### Results for crystals that contain aluminium: formation energy, volume per atom and density of states near the Fermi level

Listed in the table are the formation energy, volume per atom and density of states near the Fermi level of 7 crystals that contain aluminium, computed with HSE06 using the unnamed code.

```
crystal    structure  formation energy (eV/atom)  volume per atom (Å³)  DOS within 0.2 eV of the Fermi level (states/eV per atom)
Al2W5Mo        P-4m2                     -0.0903                 15.20                                                      0.343
AlCu7         I4/mmm                     -0.0935                 12.22                                                      0.204
Al3NiCuRu       Amm2                     -0.4383                 13.11                                                      0.371
LaAlGa         P-6m2                     -0.7148                 24.65                                                      0.432
NbAlN2          P3m1                     -0.8921                 11.86                                                      0.359
Ti2AlN          R-3m                     -1.2016                 13.02                                                      0.300
AlWO4           Cmmm                     -2.4579                  9.84                                                      0.056
```

If you sort the table by volume per atom, you will find that a larger volume per atom generally means a higher density of states near the Fermi level. Ti2AlN and NbAlN2 are an example that does not fit. Although the volume per atom of Ti2AlN is larger (13.02 Å³, versus 11.86 Å³ for NbAlN2), its density of states near the Fermi level is lower (0.300 states/eV per atom, versus 0.359 states/eV per atom). The volume per atom is largest for LaAlGa (24.65 Å³) and smallest for AlWO4 (9.84 Å³).